The table lists the surface energy and mean nearest-neighbour distance of 16 films that contain antimony, which we calculate with PET-MAD-S 1.6 in UPET 0.3.1.

```
crystal,crystal structure,film,surface energy (J/m²),mean nearest-neighbour distance (Å)
LaSbTe(100),P4/nmm,6.5 Å,1.0,3.157
Al4GaSbAs4(11-20),R3m,6.2 Å,0.8,2.458
ZnSiSbAs(11-20),R3m,6.1 Å,0.7,2.409
Ga5Sb2As3(010),Cm,8.4 Å,0.6,2.480
Al2SbAs(11-20),P3m1,8.4 Å,0.6,2.484
Al2SbP(11-20),R3m,4.1 Å,0.5,2.384
Al2CdSnSb4(010),Cm,11.2 Å,0.5,2.690
SrCd2Sb2(11-20),P-3m1,4.7 Å,0.5,2.914
GaSb(10-10),wurtzite,11.2 Å,0.5,2.627
InSb(110),zinc blende,11.5 Å,0.5,2.815
Pt2Bi3Sb(0001),R-3,4.0 Å,0.4,2.867
In2BSb3(100),Imm2,4.2 Å,0.4,2.426
Ga3InSb2As2(11-20),P3m1,4.3 Å,0.4,2.485
BiSb(001),P2/c,12.8 Å,0.2,2.926
AlSb(010),Cm,9.6 Å,0.2,2.671
KSbS2(001),C2/c,11.9 Å,0.2,2.605
```

We find no clear connection between the surface energy and the mean nearest-neighbour distance of these crystals. With 3.157 Å, LaSbTe(100) tops the table in mean nearest-neighbour distance, and Al2SbP(11-20) comes last with 2.384 Å.